Transverse speed of sound, bulk modulus and mean nearest-neighbour distance in crystals that contain carbon

Calculations with MACE-MPA-0 in MACE 0.3.16 provide the transverse speed of sound, bulk modulus and mean nearest-neighbour distance of the 16 crystals that contain carbon compiled below.

| crystal | transverse speed of sound (km/s) | bulk modulus (GPa) | mean nearest-neighbour distance (Å) |
|---|---|---|---|
| Al2Ga2CO4 (Cc) | 3.61 | 95.58 | 1.8314 |
| Mg2Fe3Co3C2 (P-4m2) | 3.63 | 165.92 | 2.0555 |
| MoSiC2 (P6_3mc) | 4.10 | 167.18 | 1.9248 |
| TiTa2SiC4 (P3m1) | 2.80 | 173.10 | 1.9906 |
| Al2Fe6C (P4/mmm) | 3.71 | 200.34 | 2.1590 |
| GeB12C2 (Cm) | 6.43 | 202.41 | 1.6596 |
| TaSi5C6 (P3m1) | 5.00 | 205.49 | 1.9244 |
| Ta3B2C (Amm2) | 2.73 | 215.00 | 2.0110 |
| Fe8CN (Fm-3m) | 3.63 | 225.17 | 2.0363 |
| Ta2VSiC2 (I4mm) | 3.15 | 235.86 | 2.1922 |
| Ti5CN4 (C2/m) | 5.96 | 265.03 | 2.1085 |
| Nb3CN2 (Amm2) | 3.38 | 272.51 | 2.0964 |
| Ta2V2C3N (Fmm2) | 3.19 | 291.29 | 2.1617 |
| Ti2Nb2C3N (I4/mmm) | 5.35 | 294.01 | 2.1808 |
| TiNbCN (I-4m2) | 5.17 | 295.43 | 2.1559 |
| TaVCN (Cm) | 3.21 | 301.00 | 2.1376 |

With 2.1922 Å, Ta2VSiC2 shows the largest mean nearest-neighbour distance of the crystals listed, whereas GeB12C2 shows the smallest mean nearest-neighbour distance, 1.6596 Å. Crystals with a larger mean nearest-neighbour distance tend to have a higher bulk modulus. Mg2Fe3Co3C2 and TaSi5C6 depart from this tendency. Mg2Fe3Co3C2 has the larger mean nearest-neighbour distance (2.0555 Å against 1.9244 Å), yet its bulk modulus (165.92 GPa) is lower than that of TaSi5C6 (205.49 GPa).